### Computed maximum gap near the Fermi level and defect formation energy for point defects in crystals that contain tin

Below are 17 point defects in crystals that contain tin with their maximum gap near the Fermi level and defect formation energy. The values come from calculations with PBEsol, run in GPAW.

| crystal | crystal structure | defect | max. gap near the Fermi level (eV) | defect formation energy (eV) |
|---|---|---|---|---|
| Mg2SiSnN4 | I-4 | Si vacancy, cell of 39 atoms | 1.107 | 12.085 |
| TiSnO4 | Pmn2_1 | Sn vacancy, cell of 23 atoms | 1.914 | 11.656 |
| TiSn3O8 | Cmmm | Sn vacancy (site 2 of 2), cell of 23 atoms | 2.430 | 11.320 |
| Hf2SiSnO8 | Imm2 | O vacancy (site 4 of 4), cell of 23 atoms | 2.069 | 4.124 |
| GeSn3O8 | Pmmm | O vacancy (site 1 of 4), cell of 23 atoms | 0.552 | 4.120 |
| RbKSn2O3 | R-3m | O vacancy, +1% biaxial strain in the (0001) plane, cell of 27 atoms | 0.340 | 4.064 |
| Si4SnC5 | P3m1 | Si-on-C antisite (site 4 of 5), cell of 40 atoms | 0.274 | 3.583 |
| SnS2 | – | S-on-Sn antisite, sheet, cell of 36 atoms | 1.437 | 3.366 |
| TiPtSn | half-Heusler | Pt-on-Ti antisite, cell of 24 atoms | 0.290 | 3.346 |
| Sn3PbO8 | Cmmm | O vacancy (site 1 of 3), cell of 23 atoms | 0.853 | 2.811 |
| GeSnSe4 | I-4 | Ge vacancy, +0.8% biaxial strain in the (001) plane, cell of 29 atoms | 1.113 | 1.841 |
| Cd2SnO4 | Pbam | O interstitial, cell of 29 atoms | 0.240 | 1.589 |
| Si2GeSn3N8 | Pm | N vacancy (site 6 of 8), cell of 27 atoms | 1.178 | 1.515 |
| Mg2SnO4 | spinel | H interstitial, cell of 29 atoms | 1.895 | 1.162 |
| SnPbO3 | R3c | Sn-on-Pb antisite, cell of 30 atoms | 1.015 | 0.226 |
| AlSnHN2 | P-6m2 | Al-on-Sn antisite, cell of 30 atoms | 0.209 | -0.802 |
| Si3Ge2SnN8 | C2 | Si-on-Ge antisite, cell of 28 atoms | 2.380 | -2.246 |

Of these crystals, the Sn vacancy in TiSn3O8 has the largest maximum gap near the Fermi level, at 2.430 eV. The Al-on-Sn antisite in AlSnHN2 has the smallest maximum gap near the Fermi level, at 0.209 eV. Sorting these crystals by defect formation energy gives no clear order in maximum gap near the Fermi level. The defect formation energy of the S-on-Sn antisite in SnS2 (3.366 eV) is close to that of the Pt-on-Ti antisite in TiPtSn (3.346 eV). The maximum gap near the Fermi level, though, is 1.437 eV for the S-on-Sn antisite in SnS2 and 0.290 eV for the Pt-on-Ti antisite in TiPtSn. Each defect is neutral. Its energy assumes atoms are exchanged with the pure elements.